**Crystals that contain mercury, calculated minimum direct gap and mean nearest-neighbour distance**

The table lists minimum direct gap and mean nearest-neighbour distance for 8 crystals that contain mercury. All values were calculated at the r2SCAN level with VASP.

| crystal | structure | minimum direct gap (eV) | mean nearest-neighbour distance (Å) |
|---|---|---|---|
| Ba2HgB2O6 | R-3m | 2.2 | 1.732 |
| HgPb2B2O6 | R-3m | 2.2 | 1.712 |
| MgCdHgS3 | P3m1 | 1.1 | 2.501 |
| HgTe | P3_121 | 1.1 | 2.716 |
| CdHgSnSe3 | P3m1 | 0.9 | 2.703 |
| Cd3HgSe4 | Pm | 0.6 | 2.660 |
| CdHgS2 | P3m1 | 0.6 | 2.556 |
| Cd2HgTe2Se | I-4m2 | 0.4 | 2.762 |

Of all entries, Cd2HgTe2Se has the largest mean nearest-neighbour distance, 2.762 Å. HgPb2B2O6 has the smallest one, 1.712 Å. Crystals with a larger minimum direct gap mostly have a smaller mean nearest-neighbour distance. An example against the trend: HgTe has a minimum direct gap of 1.1 eV, CdHgS2 one of 0.6 eV. The mean nearest-neighbour distance of HgTe is 2.716 Å, which is larger than 2.556 Å for CdHgS2.